Calculated band gap, lattice parameter c and elastic constant C13 for crystals of space group I4/mmm that contain chlorine

For 6 crystals of space group I4/mmm that contain chlorine, the band gap, lattice parameter c and elastic constant C13 were calculated with PBEsol using the unnamed plane-wave code, and the table gives the results. The mean atomic mass comes from the chemical formula, not from the calculations.

| crystal | band gap (eV) | c (Å) | mean atomic mass (u) | C13 (GPa) |
|---|---|---|---|---|
| Li5BrCl4 | 5.692 | 25.66 | 25.64 | 20 |
| K2Na3Cl5 | 4.815 | 29.11 | 32.44 | 8 |
| Na5BrCl4 | 4.635 | 28.33 | 33.67 | 11 |
| Ba3In2Cl2O5 | 1.653 | 24.78 | 66.04 | 41 |
| Ba2Fe2Se2Cl2O | 0.000 | 20.63 | 70.13 | 36 |
| Ag5BrCl4 | 0.416 | 27.33 | 76.11 | 45 |

The mean atomic mass and the elastic constant C13 mostly rise together across the table. K2Na3Cl5 and Li5BrCl4 run against this tendency: K2Na3Cl5 has the higher mean atomic mass (32.44 u against 25.64 u), yet its elastic constant C13 is lower, 8 GPa against 20 GPa. At 45 GPa, the elastic constant C13 of Ag5BrCl4 is the highest in the set, and at 8 GPa, that of K2Na3Cl5 is the lowest. With PBEsol, calculated band gaps tend to be smaller than measured.